I calculated the longitudinal speed of sound and minimum optical phonon frequency of 12 crystals of the Cu3Au type with PBEsol in VASP and list the results in the table below.

| crystal | longitudinal speed of sound (km/s) | min. optical phonon at Γ (cm⁻¹) |
|---|---|---|
| Mg3Sn | 4.703 | 127 |
| HfZn3 | 4.274 | 114 |
| YAl3 | 6.705 | 182 |
| LaSn3 | 3.721 | 60 |
| Al3Cu | 6.132 | 114 |
| Ni3Pt | 5.311 | 159 |
| NiAu3 | 3.591 | 91 |
| LaPd3 | 4.372 | 103 |
| NbPt3 | 4.684 | 107 |
| SrPb3 | 2.740 | 15 |
| NaZn3 | 3.578 | 73 |
| Au3Sn | 2.920 | 47 |

In general, the longitudinal speed of sound is higher where the minimum optical phonon frequency is higher, although the trend is not strict. An exception is found for Mg3Sn and Al3Cu: the minimum optical phonon frequency of Mg3Sn is higher (127 cm⁻¹ against 114 cm⁻¹), yet its longitudinal speed of sound is lower (4.703 km/s against 6.132 km/s). Of all entries, YAl3 has the highest minimum optical phonon frequency (182 cm⁻¹) and SrPb3 the lowest (15 cm⁻¹).